In this example we look at 9 films that contain iridium. For each of them the table gives the mean nearest-neighbour distance, work function and surface energy, all calculated with PBEsol using Quantum ESPRESSO.

| crystal | crystal structure | film | mean nearest-neighbour distance (Å) | work function (eV) | surface energy (J/m²) |
|---|---|---|---|---|---|
| PtIr3(0001) | P6_3/mmc | 9.0 Å | 2.699 | 5.7 | 2.211 |
| IrRu2(0001) | CdI2 type | 19.7 Å | 2.638 | 5.3 | 3.247 |
| Pd3Ir(010) | P2_1/m | 7.7 Å | 2.616 | 5.3 | 2.243 |
| IrRu(11-20) | R-3m | 6.7 Å | 2.566 | 4.6 | 3.408 |
| IrTe2(010) | C2/m | 8.0 Å | 2.558 | 4.9 | 1.119 |
| PtIrSi2(100) | Pmn2_1 | 5.3 Å | 2.348 | 4.9 | 2.136 |
| NiIrSi2(110) | Pmm2 | 8.9 Å | 2.326 | 5.0 | 1.339 |
| IrWO4(100) | P-42_1m | 6.9 Å | 1.895 | 5.2 | 1.343 |
| TiIrO4(100) | Cmmm | 6.4 Å | 1.895 | 5.7 | 1.272 |

Of all the crystals listed, IrRu(11-20) has the highest surface energy (3.408 J/m²) and IrTe2(010) the lowest (1.119 J/m²). There is a clear trend between the surface energy and the mean nearest-neighbour distance. On the whole, the crystals with a higher surface energy also show a larger mean nearest-neighbour distance. The comparison of IrRu(11-20) with PtIr3(0001) goes against the trend. Although IrRu(11-20) has the higher surface energy of the two, 3.408 J/m² rather than 2.211 J/m², its mean nearest-neighbour distance is smaller: 2.566 Å against 2.699 Å.